We calculate band gap and effective electron mass for 9 crystals of space group Amm2 with LDA, using VASP 6.6.1, and list them below.

| crystal | band gap (eV) | electron mass (mₑ) |
|---|---|---|
| Ga3InAs2P2 | 0.53 | 0.055 |
| Al4AsP3 | 1.18 | 0.296 |
| Mg2HfPbO6 | 0.95 | 0.414 |
| Sr2LaNbO6 | 1.80 | 0.514 |
| YCuS2O8 | 2.11 | 0.560 |
| KZr2AlO6 | 3.07 | 0.604 |
| BaCaHf2O6 | 3.65 | 0.632 |
| ZrSiO4 | 4.78 | 0.672 |
| BaHf2PbO6 | 3.72 | 0.958 |

- As a rule, where the band gap is larger, the effective electron mass is larger too.
- Exceptions exist, among them Al4AsP3 and Mg2HfPbO6. The band gap of Al4AsP3 is larger (1.18 eV versus 0.95 eV), while its effective electron mass is smaller (0.296 mₑ versus 0.414 mₑ).
- Of all entries, ZrSiO4 has the largest band gap, 4.78 eV, and Ga3InAs2P2 the smallest, 0.53 eV.